For 13 crystals that contain thallium, PBE calculations in CP2K yield the densities of states near the Fermi level shown in the table. We take the mean atomic mass from the formula. It is not a calculation result.

| crystal | structure | DOS within 0.2 eV of the Fermi level (states/eV per atom) | mean atomic mass (u) |
|---|---|---|---|
| K2TlRuF6 | Fm-3m | 0.758 | 49.76 |
| TlH2F | P4/mmm | 0.098 | 56.35 |
| LiMg2Tl | Heusler | 0.319 | 64.98 |
| Ti3V3Tl2C2 | P-4m2 | 0.882 | 72.92 |
| AlTlSeS | P4/mmm | 0.469 | 85.60 |
| Cr2Tl | I4/mmm | 0.997 | 102.79 |
| LiTlAg2 | I4/mmm | 0.313 | 106.77 |
| ScTlGe | half-Heusler | 0.922 | 107.32 |
| Cs2TlAuBr6 | Fm-3m | 0.343 | 114.66 |
| TlSn3N | Pm-3m | 0.615 | 114.90 |
| NbTlSn2 | P6_3mc | 0.560 | 133.68 |
| InTl | R-3m | 0.502 | 159.60 |
| AlTl3 | P4/mmm | 0.444 | 160.03 |

The density of states near the Fermi level ranges from 0.098 states/eV per atom for TlH2F up to 0.997 states/eV per atom for Cr2Tl. The density of states near the Fermi level gives no useful indication of the mean atomic mass here.